**The calculated density of states near the Fermi level and net spin moment per atom of a set of crystals that contain vanadium**

Using LAK in VASP, we calculated the density of states near the Fermi level and net spin moment per atom of 8 crystals that contain vanadium, and the results are collected in the table below. The crystal structures had already been relaxed with PBEsol before these calculations were made.

| crystal | structure | DOS within 0.2 eV of the Fermi level (states/eV per atom) | net moment per atom (μB) |
|---|---|---|---|
| HfVO4 | R-3m | 0.4 | 0.17 |
| Nb2VN3 | I4/mmm | 0.4 | 0.28 |
| HfVN2 | P4/mmm | 0.3 | 0.52 |
| VWCN | I-4m2 | 0.6 | 0.26 |
| TiVO4 | I-4m2 | 0.5 | 0.17 |
| VFeO4 | Cmmm | 0.4 | 0.35 |
| VMnB2O6 | R-3 | 0.3 | 0.60 |
| Li2HfVO4 | P4/mmm | 0.2 | 0.31 |

- No crystal in the table has a density of states near the Fermi level above that of VWCN, which comes to 0.6 states/eV per atom, and none falls below that of Li2HfVO4, at 0.2 states/eV per atom.
- On the whole, crystals with a larger net spin moment per atom have a lower density of states near the Fermi level, though the rule is not strict.
- One pair that breaks the pattern is HfVN2 and Li2HfVO4. Although HfVN2 has a larger net spin moment per atom (0.52 μB, compared with 0.31 μB for Li2HfVO4), its density of states near the Fermi level is higher (0.3 states/eV per atom, compared with 0.2 states/eV per atom).
- If the table is split in two, the 3 crystals that contain hafnium average 0.3 states/eV per atom in density of states near the Fermi level, while the remaining ones average 0.4 states/eV per atom.